The table below lists the calculated electron affinity and minimum direct gap of 7 films with (11-20) faces. All values were obtained with vdW-DF in SIESTA. Relaxation of the crystal structures preceded these calculations and was carried out with PBE.

```
crystal            crystal structure   film  electron affinity (eV)  minimum direct gap (eV)
SiC(11-20)                     P-6m2  9.3 Å                     4.3                    1.081
LiTaO3(11-20)                    R3c  5.2 Å                     2.6                    3.838
Ga2In3As4P(11-20)                R3m  6.3 Å                     4.4                    0.874
AlBN2(11-20)                    P3m1  4.3 Å                     3.1                    1.987
Al2PN(11-20)                     R3m  8.7 Å                     4.1                    1.107
Ga2SbP(11-20)                    R3m  4.1 Å                     3.6                    1.756
PbSbAsO6(11-20)                 P312  5.2 Å                     4.0                    2.878
```

Crystals with a larger minimum direct gap tend, on the whole, to have a smaller electron affinity. The trend fails for PbSbAsO6(11-20) against AlBN2(11-20): PbSbAsO6(11-20) leads in minimum direct gap (2.878 eV against 1.987 eV), but its electron affinity is larger (4.0 eV against 3.1 eV). Those 3 crystals that contain phosphorus average 1.246 eV in minimum direct gap, while the remaining ones average 2.446 eV.